## Calculated minimum optical phonon frequency, bulk modulus and Young's modulus for crystals of space group C2/m

The table lists the minimum optical phonon frequency, bulk modulus and Young's modulus of 14 crystals of space group C2/m, all calculated with PBE in VASP.

```
crystal    min. optical phonon at Γ (cm⁻¹)  bulk modulus (GPa)  Young's modulus (GPa)
Mg4ZnSe5                                67               62.65                   97.9
YScIn2N4                               111              165.09                  221.3
Mg4HfSiO8                              105              145.79                  194.6
Sc3In2N5                               109              182.28                  276.6
Mg4ZnO5                                138              154.40                  255.3
YSc4N5                                 174              185.95                  340.6
Li3Mg2                                 110               22.61                   31.2
Sc5GaN6                                 91              197.27                  331.8
Sc5AlN6                                159              202.60                  362.7
Mg4ZnS5                                 79               76.60                  121.4
NiBi2                                   55               46.56                   51.4
Sb2Te2S                                -51               14.33                   24.5
Sc2AlN3                                 56              207.25                  355.2
KYC4                                    98               41.18                   47.8
```

At the top of the Young's modulus range stands Sc5AlN6 with 362.7 GPa. At the bottom stands Sb2Te2S with 24.5 GPa. The table shows a tendency for the bulk modulus to rise along with the Young's modulus. Compare Mg4ZnO5 and YScIn2N4: the Young's modulus is 255.3 GPa for Mg4ZnO5 and 221.3 GPa for YScIn2N4, while the bulk modulus is 154.40 GPa and 165.09 GPa. Against the tendency, the bulk modulus of Mg4ZnO5 is lower. The series Mg4ZnO5 255.3 GPa, Mg4ZnS5 121.4 GPa, Mg4ZnSe5 97.9 GPa replaces one element by the next heavier one in its group. The Young's modulus drops each time. The 6 crystals that contain nitrogen have a mean Young's modulus of 314.7 GPa, the others one of 103.0 GPa. In the phonon table, imaginary frequencies are written as negative numbers. Their presence means that this form of the structure is not stable.